**Films with (010) faces: ionisation energy, electron affinity and band gap**

The table below lists the ionisation energy, electron affinity and band gap of 10 films with (010) faces, all calculated with LDA in CP2K. A relaxation with r2SCAN provided the crystal structures for these calculations.

```
crystal	crystal structure	film	ionisation energy (eV)	electron affinity (eV)	band gap (eV)
Al5SbAs3P(010)	Cm	6.1 Å	5.3	5.10	0.2
NaCdSb(010)	Pnma	7.1 Å	4.3	3.95	0.4
V2Mn2O7(010)	C2/m	12.8 Å	5.2	4.70	0.4
V2O5(010)	Pmmn	11.6 Å	6.9	5.82	1.1
AlGa3PN3(010)	Cm	8.3 Å	5.3	4.11	1.2
Ti2N2O(010)	Cc	10.2 Å	6.7	5.10	1.6
Al2GaInN4(010)	Cm	6.5 Å	5.9	4.26	1.6
ZnCdHgTe3(010)	Imm2	4.5 Å	5.4	3.64	1.7
LaCO(010)	C2/m	5.9 Å	4.5	1.79	2.7
KCSN(010)	Pbcm	6.6 Å	6.2	1.99	4.2
```

Now compare electron affinity with band gap. On the whole, the crystals with a larger electron affinity are the ones whose band gap is smaller. An exception appears with Ti2N2O(010) and NaCdSb(010). Although Ti2N2O(010) has the larger electron affinity (5.10 eV against 3.95 eV), its band gap of 1.6 eV is larger than the 0.4 eV of NaCdSb(010). If we pick out the 4 crystals that contain nitrogen, their mean band gap is 2.1 eV, compared with 1.1 eV for the remaining ones.